Distance to the site's neighbours and substitution energy of cadmium-doped crystals

This data set lists the distance to the site's neighbours and substitution energy of 10 cadmium-doped crystals, all calculated with r2SCAN in VASP 6.6.1.

```
crystal     crystal structure                      defect  mean distance to neighbours (Å)  substitution energy (eV)
YAlO3                    Imma  Cd-doped, cell of 40 atoms                            2.352                     8.541
Sc2AlInN4                Pmm2  Cd-doped, cell of 32 atoms                            2.385                     3.970
Al3As2P                  Imm2  Cd-doped, cell of 30 atoms                            2.583                     1.867
Ga4Sb3P                 P-43m  Cd-doped, cell of 32 atoms                            2.707                     0.731
AlGa2Sb2As               P3m1  Cd-doped, cell of 24 atoms                            2.715                     0.994
AlIn4Sb4As                R3m  Cd-doped, cell of 30 atoms                            2.784                     0.639
InSb              zinc blende  Cd-doped, cell of 32 atoms                            2.808                     0.495
Al3Cu2                 I4/mmm  Cd-doped, cell of 25 atoms                            2.829                     0.757
GaAg2                   P-62m  Cd-doped, cell of 27 atoms                            2.884                    -0.244
LaTl3              Cu3Au type  Cd-doped, cell of 32 atoms                            3.406                     0.210
```

- The distance to the site's neighbours ranges from 2.352 Å for Cd-doped YAlO3 to 3.406 Å for Cd-doped LaTl3.
- Looking at the distance to the site's neighbours and the substitution energy side by side, one tends to fall as the other rises.
- Cd-doped Al3Cu2 and Cd-doped AlIn4Sb4As go against this tendency. The distance to the site's neighbours of Cd-doped Al3Cu2 (2.829 Å) is larger than that of Cd-doped AlIn4Sb4As (2.784 Å), yet its substitution energy (0.757 eV) is higher than the substitution energy of Cd-doped AlIn4Sb4As (0.639 eV).
- For the 6 crystals in the table that contain aluminium, the distance to the site's neighbours averages 2.608 Å, while the remaining crystals average 2.951 Å.

All defects are treated as neutral. Their energies refer to atoms exchanged with the pure elements.